Computed elastic constant C33 and longitudinal speed of sound of crystals of three elements

Collected below are the elastic constant C33 and longitudinal speed of sound of 14 crystals of three elements, obtained from PET-OMat-S calculations carried out with UPET.

| crystal | C33 (GPa) | longitudinal speed of sound (km/s) |
|---|---|---|
| NaAgCl2 (R-3m) | 43 | 3.412 |
| Zn2CdNi (P4/mmm) | 78 | 3.663 |
| Zn2AuRe (P4/mmm) | 187 | 3.717 |
| ZnCr4Ga (P4/nmm) | 149 | 4.826 |
| LaZnSi (P6_3/mmc) | 109 | 5.071 |
| Ni3SeS (R32) | 174 | 5.130 |
| LiCu2H6 (P321) | 132 | 5.375 |
| Co3Ni3Pt (R3m) | 367 | 5.509 |
| MgNi4S6 (R-3) | 161 | 5.602 |
| Co2Ni4Pd (R-3m) | 333 | 5.611 |
| CoNi2Cu (I-4m2) | 241 | 5.636 |
| TaSiC2 (P-4m2) | 312 | 5.824 |
| Al7CuRu8 (I4/mmm) | 282 | 6.314 |
| CoNiB2 (I-4m2) | 504 | 7.694 |

- No crystal in the table exceeds CoNiB2 in elastic constant C33 (504 GPa), and none falls below NaAgCl2 (43 GPa).
- Broadly speaking, longitudinal speed of sound and elastic constant C33 move together: the crystals whose longitudinal speed of sound is higher mostly show a higher elastic constant C33.
- A comparison of LiCu2H6 with Zn2AuRe runs the other way. With 5.375 km/s against 3.717 km/s, the longitudinal speed of sound of LiCu2H6 is higher, while its elastic constant C33, 132 GPa against 187 GPa, is lower.
- A further exception is provided by CoNi2Cu and Co3Ni3Pt. Although CoNi2Cu has the higher longitudinal speed of sound (5.636 km/s against 5.509 km/s), its elastic constant C33 is lower than that of Co3Ni3Pt (241 GPa against 367 GPa).